We calculated the minimum direct gaps of 13 crystals with the wurtzite structure with HSE06+D3(BJ), using VASP, and collected the results in the table below. For the structures, we relied on a prior relaxation with PBEsol. The mean atomic mass column is derived from the formula alone and is not part of the computed results.

\begin{tabular}{lrr}
\hline
crystal & minimum direct gap (eV) & mean atomic mass (u) \\
\hline
CdSe & 1.6 & 96 \\
AlSb & 1.7 & 74 \\
InP & 1.6 & 73 \\
CdS & 2.3 & 72 \\
ZnSe & 2.6 & 72 \\
BeTe & 3.6 & 68 \\
CdO & 1.1 & 64 \\
MgSe & 3.7 & 52 \\
GaP & 2.2 & 50 \\
AlP & 3.2 & 29 \\
BP & 3.6 & 21 \\
MgO & 5.1 & 20 \\
BN & 10.0 & 12 \\
\hline
\end{tabular}

There is a tendency for a higher mean atomic mass to come with a smaller minimum direct gap, with some exceptions. For AlSb against CdO it works the other way: the higher mean atomic mass belongs to AlSb (74 u against 64 u), but the minimum direct gap of AlSb is larger (1.7 eV against 1.1 eV). Likewise, BeTe has a higher mean atomic mass than GaP (68 u vs. 50 u) but a minimum direct gap that is larger (3.6 eV vs. 2.2 eV).